The mean nearest-neighbour distance and surface energy of films with (11-20) faces

Using UPET at the PET-OMat-S level, we obtain the mean nearest-neighbour distance and surface energy for 11 films with (11-20) faces. The table below summarizes them.

```
crystal           crystal structure    film  mean nearest-neighbour distance (Å)  surface energy (J/m²)
BN(11-20)                  wurtzite   5.1 Å                                1.465                    2.2
SiSnC2(11-20)                   R3m   5.0 Å                                1.845                    1.8
MgGaInO4(11-20)                 R3m   5.0 Å                                1.964                    1.1
WMoN2(11-20)                   P3m1   7.2 Å                                1.984                    1.3
Zr2Hf2CN3(11-20)                R3m   4.8 Å                                2.174                    2.8
Cs2PtC2(11-20)                P-3m1   8.6 Å                                2.183                    0.3
AlGa2As3(11-20)                P3m1  10.2 Å                                2.470                    0.6
FeMo2(11-20)              CdI2 type   4.3 Å                                2.503                    2.4
Pt(11-20)                       hcp   6.9 Å                                2.618                    1.7
WMoSb2(11-20)                 P-6m2   3.6 Å                                2.772                    1.3
ZrHf(11-20)                 WC type   9.7 Å                                3.072                    1.8
```

Across the table, the surface energy and the mean nearest-neighbour distance vary without a recognizable pattern. The mean nearest-neighbour distance spans a range from 1.465 Å for BN(11-20) to 3.072 Å for ZrHf(11-20).